We consider 11 films that contain oxygen. Their band gap, ionisation energy and electron affinity, given in the table, are results of PBE calculations carried out in CP2K. All structures entered the calculations in the form obtained from an earlier relaxation with PBEsol.

```
crystal           crystal structure    film  band gap (eV)  ionisation energy (eV)  electron affinity (eV)
La2O3(11-20)                  P-3m1   5.9 Å           2.35                   3.537                    1.19
TiO2(010)                      Pbca  13.8 Å           2.29                   7.836                    5.55
ZrHfO4(001)                    P2_1   5.2 Å           2.41                   3.880                    1.47
BaCO3(100)                     C2/m  10.1 Å           3.91                   5.244                    1.34
CdSnO3(001)                    Pnma  11.0 Å           0.68                   6.574                    5.89
ZrGeO4(001)                  I4_1/a  10.5 Å           3.87                   7.496                    3.63
Ge2N2O(010)                      Cc  10.8 Å           1.90                   6.697                    4.80
SiO2(001)                    rutile   6.7 Å           2.34                   6.928                    4.58
Na2TaNbO6(11-20)                R-3  11.0 Å           2.81                   6.557                    3.75
HfTiO4(100)                    P2_1  14.6 Å           2.31                   7.293                    4.99
ScNbO4(100)                  Pmn2_1   6.8 Å           2.48                   6.067                    3.59
```

In most cases, the crystals whose band gap is larger are those whose electron affinity is smaller. The tendency does not hold in every case. Compare ZrGeO4(001) and La2O3(11-20): the former has the larger band gap (3.87 eV against 2.35 eV), but its electron affinity is larger (3.63 eV against 1.19 eV). For La2O3(11-20) and SiO2(001), the band gaps are nearly equal (2.35 eV, 2.34 eV), whereas the electron affinities, 1.19 eV and 4.58 eV, differ markedly. The band gap is largest for BaCO3(100), which reaches 3.91 eV, and smallest for CdSnO3(001), which has 0.68 eV.